### Table of density of states near the Fermi level and formation energy for crystals of four elements

Each row is one of 18 crystals of four elements. The columns give the density of states near the Fermi level and formation energy. These are calculated values, obtained with PBE in Quantum ESPRESSO.

```
crystal,DOS within 0.2 eV of the Fermi level (states/eV per atom),formation energy (eV/atom)
Ca2TiRuO6 (P4/mmm),0.336,-2.402
Na2NbCuO4 (P-6m2),0.216,-1.618
HfTi2TaN4 (P2/m),0.433,-1.522
Ti3VCN3 (Amm2),0.430,-1.396
Hf2TiMoN4 (R3m),0.469,-1.307
ZrNb4C2N3 (R-3m),0.423,-0.916
Nb2VCN2 (P-6m2),0.432,-0.803
HfNiIrSi2 (I-4m2),0.557,-0.770
Al4Ni2PtRu (R-3m),0.574,-0.736
Al3NiCuIr (P4mm),0.248,-0.595
Ni3Pd2PtSi3 (Pm),0.240,-0.563
RbWP2F (P4/mmm),0.553,-0.536
ZrMoCN (P3m1),0.733,-0.445
Al2CuIrRu2 (P4/mmm),1.030,-0.362
Cs2AuPtO6 (Fm-3m),1.237,-0.278
LiCu2AgTe2 (P-3m1),0.098,-0.184
MgPbB4C4 (P2/m),0.111,0.073
Li4Tl2TeC (R-3m),0.336,0.145
```

The highest density of states near the Fermi level belongs to Cs2AuPtO6 (1.237 states/eV per atom). The lowest density of states near the Fermi level belongs to LiCu2AgTe2 (0.098 states/eV per atom). In this table, the formation energy says little about the density of states near the Fermi level.